### Calculated maximum shift of a host atom, defect formation energy and outward shift of the neighbours for point defects in crystals that contain antimony

I ran PBE+D3(BJ) calculations in VASP on 11 point defects in crystals that contain antimony to get their maximum shift of a host atom, defect formation energy and outward shift of the neighbours. The table gives the results.

```
crystal      crystal structure                                                                              defect  max. shift of a host atom (Å)  defect formation energy (eV)  mean outward shift of neighbours (Å)
SbSeBr                    Pnma                                                        Sb vacancy, cell of 23 atoms                          1.941                           2.4                                -0.323
Bi3SbTe6                   R3m                                          Te vacancy (site 2 of 6), cell of 29 atoms                          0.377                           2.0                                -0.159
Sb2Te3                    R-3m  Te vacancy (3-fold site), +3% biaxial strain in the (0001) plane, cell of 34 atoms                          0.097                           1.7                                -0.060
Sb4Te5Se                  R-3m                                          Te vacancy (site 1 of 3), cell of 29 atoms                          0.259                           1.7                                -0.162
InSb3Se6                   R3m                                          Se vacancy (site 5 of 6), cell of 29 atoms                          0.160                           1.6                                -0.152
BiSb3Te5S                   Cm                                          Te vacancy (site 2 of 5), cell of 29 atoms                          0.202                           1.6                                -0.157
BiSb3Te6                   R3m                                          Te vacancy (site 1 of 6), cell of 29 atoms                          0.182                           1.6                                -0.148
BiSb3Te4Se2                R3m                                   Bi-on-Se antisite (6-fold site), cell of 30 atoms                          0.134                           1.5                                 0.081
BiSb3Te5Se                  Cm                                   Te-on-Sb antisite (site 2 of 3), cell of 30 atoms                          0.161                           0.9                                 0.027
Sb4Te5S                     P1                                   Sb-on-Te antisite (site 2 of 5), cell of 30 atoms                          0.189                           0.7                                -0.075
Sb2Te2Se                    Cm                                   Te-on-Se antisite (6-fold site), cell of 30 atoms                          0.122                           0.4                                 0.086
```

The Sb vacancy in SbSeBr has the largest maximum shift of a host atom in the table, 1.941 Å, and the Te vacancy in Sb2Te3 the smallest, 0.097 Å. As a rule, a larger maximum shift of a host atom goes with a smaller outward shift of the neighbours in this table. The Bi-on-Se antisite in BiSb3Te4Se2 does not fit this: its maximum shift of a host atom is larger than that of the Te vacancy in Sb2Te3 (0.134 Å against 0.097 Å), yet its outward shift of the neighbours is larger (0.081 Å against -0.060 Å). For the defect energies I assume neutral defects and atoms exchanged with the pure elements.